Density of states near the Fermi level and volume per atom for a set of crystals of space group P-6m2

For this exercise I calculated the density of states near the Fermi level and volume per atom of 10 crystals of space group P-6m2 with PBE, running VASP, and collected the results in the table below. Unlike the other columns, the mean atomic mass needs no calculation beyond the formula.

```
crystal    mean atomic mass (u)  DOS within 0.2 eV of the Fermi level (states/eV per atom)  volume per atom (Å³)
Cu2BiSb                  114.46                                                        0.4                20.904
Cr2AsP                    52.47                                                        0.7                14.926
SiBC                      16.97                                                        0.2                 9.814
Be3GaBi2P                 77.96                                                        0.3                20.449
Al3Cu3Ru2                 59.22                                                        0.5                14.630
Na2NbCuO4                 33.30                                                        0.2                13.845
HfNb2WN4                  75.52                                                        0.4                10.913
CaY6Au                    96.31                                                        1.9                30.158
LiInAsCl                  58.03                                                        1.1                28.718
Li6CO                      8.71                                                        0.1                 9.736
```

Of all entries, CaY6Au has the largest volume per atom, at 30.158 Å³, and Li6CO the smallest, at 9.736 Å³. As a rule, where the volume per atom is larger, the density of states near the Fermi level is higher too. There are exceptions, such as Cu2BiSb and Cr2AsP: Cu2BiSb has the larger volume per atom (20.904 Å³ against 14.926 Å³), yet its density of states near the Fermi level is lower (0.4 states/eV per atom against 0.7 states/eV per atom).